The volume per atom and density of 9 crystals that contain tin were calculated with AM05 in VASP and are tabulated below. The mean atomic mass follows directly from the composition and is not a result of the calculations.

```
crystal            volume per atom (Å³)  density (g/cm³)  mean atomic mass (u)
Sr2ZrSnO6 (I4/m)                   13.6              5.9                 48.12
HfSnO4 (Pmma)                      20.3              4.9                 60.20
SiGe4Sn3 (Fmm2)                    27.0              5.2                 84.34
MnInNiSn (F-43m)                   17.3              8.3                 86.79
Cu3Pd3Sn2 (P-6m2)                  14.8             10.4                 93.41
PbSnS2 (R-3m)                      24.8              6.5                 97.51
Sn3Te2S (I4/mmm)                   28.8              6.2                107.23
ZrSn3Te8 (R-3m)                    31.6              6.4                122.35
Pt4GeSn (P-6m2)                    15.9             16.9                161.94
```

The mean atomic mass broadly follows the density: crystals whose density is higher mostly have a higher mean atomic mass. The tendency does not hold for MnInNiSn and Sn3Te2S: the density of MnInNiSn is higher (8.3 g/cm³ against 6.2 g/cm³), while its mean atomic mass is lower (86.79 u against 107.23 u). Sn3Te2S is less dense than MnInNiSn despite its heavier atoms, because they take up more room, with a volume per atom of 28.8 Å³ against 17.3 Å³. Pt4GeSn has the highest density in the table, at 16.9 g/cm³, and HfSnO4 the lowest, at 4.9 g/cm³.